Calculations with PBEsol in GPAW 26.7.0 gave the formation energy and density of states near the Fermi level of 9 crystals that contain gallium shown in the table. The mean atomic mass listed for each crystal follows directly from its formula.

```
crystal     structure  formation energy (eV/atom)  mean atomic mass (u)  DOS within 0.2 eV of the Fermi level (states/eV per atom)
GaIn2BTe6       P-6m2                       0.187                 107.6                                                       0.40
Ga5Cd3           Pmm2                       0.029                  85.7                                                       0.35
GaAgTeSe         Fmmm                      -0.161                  96.0                                                       0.06
Li4ZnGaAg2        R3m                      -0.255                  47.3                                                       0.31
GaIn4Te5         C2/m                      -0.271                 116.7                                                       0.43
BaAl2Ga2         Imm2                      -0.360                  66.1                                                       0.25
LiGaTe2          P3m1                      -0.417                  83.0                                                       0.26
Hf3Ga2         P4/mbm                      -0.471                 135.0                                                       1.01
Hf4AlGaC2       P-6m2                      -0.767                 104.3                                                       0.30
```

Density of states near the Fermi level: maximum 1.01 states/eV per atom for Hf3Ga2, minimum 0.06 states/eV per atom for GaAgTeSe. In most cases, the higher the mean atomic mass, the higher the density of states near the Fermi level. GaAgTeSe and Li4ZnGaAg2 do not follow this tendency. The mean atomic mass of GaAgTeSe is higher (96.0 u vs. 47.3 u), yet its density of states near the Fermi level is lower than that of Li4ZnGaAg2 (0.06 states/eV per atom vs. 0.31 states/eV per atom).